### Computed bulk modulus, volume per atom and elastic constant C13 for crystals that contain titanium

The table below lists the calculated bulk modulus, volume per atom and elastic constant C13 of 15 crystals that contain titanium. All values were obtained with PET-OMat-S in UPET.

```
crystal,bulk modulus (GPa),volume per atom (Å³),C13 (GPa)
Ti2CrN3 (P-3m1),237,9.320,156
TiAlCN (P4/mmm),244,9.601,160
Ti4VC5 (R-3m),254,9.937,150
ScTiAl2O6 (P-3m1),195,10.363,132
TiNb2CN2 (P-3m1),267,10.732,195
HfTiN2 (P4/mmm),261,10.778,130
Hf2Ti2N3 (R3m),202,12.072,122
TiCrAlC (P6_3mc),141,12.460,86
TiTa2C2 (R-3m),236,12.511,144
Ti4ZnSiC2 (P-6m2),136,13.422,63
Ti2MnIr (P4/mmm),204,14.050,126
Ti2AlRu (P4/mmm),145,15.361,126
TiAlAgRu (I-4m2),155,15.365,114
TiCrSe2 (P-3m1),72,17.944,51
SrTiNi2As2 (R3m),82,18.782,52
```

The elastic constant C13 and the bulk modulus largely move together, so a higher elastic constant C13 mostly comes with a higher bulk modulus. An exception is Ti2CrN3: its elastic constant C13 is higher than that of HfTiN2 (156 GPa against 130 GPa), yet its bulk modulus is lower (237 GPa against 261 GPa).